For 9 crystals of space group Fmmm, the density and volume per atom were calculated with VASP 6.6.1 at the LDA level and are given in the table. Unlike the other columns, the mean atomic mass is not calculated but taken from the formula.

| crystal | mean atomic mass (u) | density (g/cm³) | volume per atom (Å³) |
|---|---|---|---|
| Hg | 200.6 | 14.14 | 23.6 |
| Nb2Ru | 95.6 | 10.04 | 15.8 |
| Sn | 118.7 | 7.73 | 25.5 |
| Li5Pb3 | 82.0 | 6.67 | 20.4 |
| I | 126.9 | 6.00 | 35.1 |
| HBr | 40.5 | 3.30 | 20.4 |
| Si | 28.1 | 3.16 | 14.8 |
| B | 10.8 | 2.76 | 6.5 |
| H | 1.0 | 0.11 | 15.7 |

Crystals with a higher mean atomic mass mostly also have a larger volume per atom. This does not hold for Nb2Ru and HBr: Nb2Ru has the higher mean atomic mass of the two, 95.6 u compared with 40.5 u, while its volume per atom of 15.8 Å³ is smaller than the 20.4 Å³ of HBr. I has the largest volume per atom (35.1 Å³) and B the smallest (6.5 Å³).